### A table of ionisation energy and minimum direct gap for films with (11-20) faces

Using VASP with r2SCAN, the ionisation energy and minimum direct gap were calculated for 10 films with (11-20) faces. The table below shows what came out. These calculations did not relax the structures themselves. The structures had already been relaxed with PBEsol.

| crystal | crystal structure | film | ionisation energy (eV) | minimum direct gap (eV) |
|---|---|---|---|---|
| KNaI2(11-20) | R-3m | 9.4 Å | 5.792 | 4.176 |
| AlSb(11-20) | wurtzite | 8.7 Å | 5.285 | 1.496 |
| MgZnPI(11-20) | P3m1 | 8.5 Å | 5.785 | 2.142 |
| TiTl2F6(11-20) | P-3m1 | 11.8 Å | 7.976 | 3.936 |
| LiInO2(11-20) | R-3m | 6.4 Å | 5.769 | 2.031 |
| SrCd2Sb2(11-20) | – | 9 Å, Sb at the surface | 4.108 | 0.991 |
| CdPbSeS(11-20) | R3m | 8.0 Å | 5.151 | 2.249 |
| Al4GaSb4P(11-20) | R3m | 8.5 Å | 5.137 | 1.377 |
| AlBiO3(11-20) | R3c | 8.0 Å | 5.887 | 2.564 |
| CaZn2SbAs(11-20) | P3m1 | 6.4 Å | 4.264 | 0.987 |

The minimum direct gap and the ionisation energy tend to go together here. In most cases, a crystal whose minimum direct gap is larger also has an ionisation energy that is higher, although there can be exceptions. We can see an exception when we compare CdPbSeS(11-20) with LiInO2(11-20). CdPbSeS(11-20) has the larger minimum direct gap (2.249 eV against 2.031 eV), and yet its ionisation energy of 5.151 eV is lower than the 5.769 eV of LiInO2(11-20). The 4 crystals that contain antimony have a mean ionisation energy of 4.699 eV, while the rest have a mean of 6.060 eV.